**The Fermi velocity and density of states near the Fermi level of crystals of space group P-3m1 that contain nitrogen, as calculated**

Here are 13 crystals of space group P-3m1 that contain nitrogen with their Fermi velocity and density of states near the Fermi level, calculated with PBEsol using FLEUR. All structures had been relaxed beforehand with PBE. The mean atomic mass in the table is not a calculated result. It follows directly from the formula.

\begin{tabular}{lrrr}
\hline
crystal & mean Fermi velocity (×10⁵ m/s) & mean atomic mass (u) & DOS within 0.2 eV of the Fermi level (states/eV per atom) \\
\hline
HfWN2 & 4.1 & 97.6 & 0.219 \\
TaAlN2 & 5.2 & 59.0 & 0.220 \\
Hf2CN & 5.4 & 95.7 & 0.298 \\
HfCrN2 & 3.8 & 64.6 & 0.327 \\
Zr2CN & 4.8 & 52.1 & 0.342 \\
NbMoN2 & 6.0 & 54.2 & 0.401 \\
TaMoN2 & 6.1 & 76.2 & 0.404 \\
TaWN2 & 6.0 & 98.2 & 0.409 \\
TaVN2 & 2.8 & 65.0 & 0.435 \\
Ti2CN & 3.6 & 30.4 & 0.443 \\
WMoN2 & 7.3 & 77.0 & 0.446 \\
VWN2 & 4.9 & 65.7 & 0.500 \\
CrWN2 & 4.4 & 66.0 & 0.679 \\
\hline
\end{tabular}

The highest density of states near the Fermi level belongs to CrWN2 (0.679 states/eV per atom), while HfWN2 has the lowest (0.219 states/eV per atom). I can't see any clear relation between the density of states near the Fermi level and the mean atomic mass in this table.

Averaged over the 3 crystals that contain hafnium, the density of states near the Fermi level comes to 0.281 states/eV per atom. For the rest it is 0.428 states/eV per atom. With 0.401 states/eV per atom for NbMoN2 and 0.409 states/eV per atom for TaWN2, the density of states near the Fermi level is close, but the mean atomic mass comes out at 54.2 u and 98.2 u respectively.